Computed work function, surface energy and density of states near the Fermi level for films with (010) faces

Listed below are the work function, surface energy and density of states near the Fermi level of 13 films with (010) faces. All values were calculated with PBEsol in VASP 6.6.1.

```
crystal         crystal structure   film  work function (eV)  surface energy (J/m²)  DOS within 0.2 eV of the Fermi level (states/eV per atom)
TiTaSi4(010)                 Amm2  3.5 Å                 4.7                   2.25                                                       0.99
Ta3CN2(010)                  Imm2  4.5 Å                 4.7                   3.83                                                       0.95
Hf3P2(010)                   Pnma  3.6 Å                 3.5                   2.19                                                       0.95
CoCuAg2(010)                 C2/m  4.0 Å                 4.4                   1.43                                                       0.89
AlMo3(010)                   Immm  6.6 Å                 4.9                   2.69                                                       0.88
TiSiGe(010)                P2_1/c  7.3 Å                 4.0                   2.08                                                       0.79
TaIrSi(010)                  Pnma  5.7 Å                 4.8                   3.13                                                       0.69
Ca2AgGe(010)                 Amm2  7.7 Å                 3.0                   0.80                                                       0.61
W3Si4Ge2(010)                C2/m  4.6 Å                 4.6                   2.13                                                       0.52
TaNbW2Si8(010)               Cmm2  8.0 Å                 4.3                   2.41                                                       0.51
Zr4CN3(010)                  C2/m  4.9 Å                 3.1                   3.18                                                       0.47
NbVO4(010)                 P2_1/c  9.4 Å                 5.3                   1.00                                                       0.42
Si4C(010)                    C2/m  7.0 Å                 4.6                   1.15                                                       0.16
```

In the table, the largest work function belongs to NbVO4(010) (5.3 eV) and the smallest work function to Ca2AgGe(010) (3.0 eV). No clear relation between work function and surface energy appears in these data.